## Minimum direct gap, density and volume per atom of crystals that contain fluorine, calculated values

Listed in this table are 9 crystals that contain fluorine, together with their minimum direct gap, density and volume per atom. All values were calculated with PBE+D3(BJ) using SIESTA.

| crystal | structure | minimum direct gap (eV) | density (g/cm³) | volume per atom (Å³) |
|---|---|---|---|---|
| PbF4 | I4/mmm | 1.45 | 6.36 | 14.78 |
| CsHgF3 | cubic perovskite | 2.97 | 6.71 | 19.32 |
| CaF2 | rutile | 6.80 | 2.72 | 15.90 |
| KLaF4 | P-6m2 | 4.44 | 5.08 | 13.85 |
| BaAgTeF | P4/nmm | 1.77 | 6.65 | 24.47 |
| CaF2 | P4/mmm | 5.64 | 3.17 | 13.62 |
| AlCuF4 | Cmmm | 0.62 | 3.82 | 12.05 |
| NaF | rock salt | 6.25 | 2.78 | 12.54 |
| HgF2 | fluorite | 1.29 | 9.06 | 14.57 |

Crystals with a higher density tend, on the whole, to have a smaller minimum direct gap. An exception is found in CsHgF3 and AlCuF4. The density of CsHgF3 is higher (6.71 g/cm³ against 3.82 g/cm³), but its minimum direct gap, at 2.97 eV, is larger than that of AlCuF4, at 0.62 eV.